# Calculated effective hole mass and band gap of crystals of four elements

Data: effective hole mass and band gap of 10 crystals of four elements, each value calculated in SIESTA with PBE. The geometries come from an earlier relaxation with LDA.

```
crystal             hole mass (mₑ)  band gap (eV)
LuYTa2O8 (P2)                  1.8           4.00
Sc2AlGaO6 (P-6m2)              1.1           3.40
Sr2TiSnO6 (P4mm)               1.1           3.16
ZrTi2GeO8 (Cm)                 2.4           2.57
Sc2AlIn3N6 (C2/m)              0.5           2.28
LaSc2BiO6 (P-3m1)              1.5           1.45
Ba2ScTaO6 (P4/mmm)             1.6           1.06
Al4Sb2AsP (Ama2)               0.2           0.93
Sc3AlIn2N6 (C2/m)              0.3           0.90
Ge2SnTe2Se (P3m1)              0.1           0.32
```

Highest value of band gap: LuYTa2O8, 4.00 eV. Lowest value: Ge2SnTe2Se, 0.32 eV. In most cases, a crystal whose band gap is larger also has a larger effective hole mass. Sc2AlGaO6 and Ba2ScTaO6 run against this tendency. Sc2AlGaO6 has the larger band gap, 3.40 eV against 1.06 eV, but its effective hole mass, 1.1 mₑ, is smaller than the 1.6 mₑ of Ba2ScTaO6. For the 6 crystals that contain oxygen, the band gap averages 2.61 eV, compared with 1.11 eV for all others.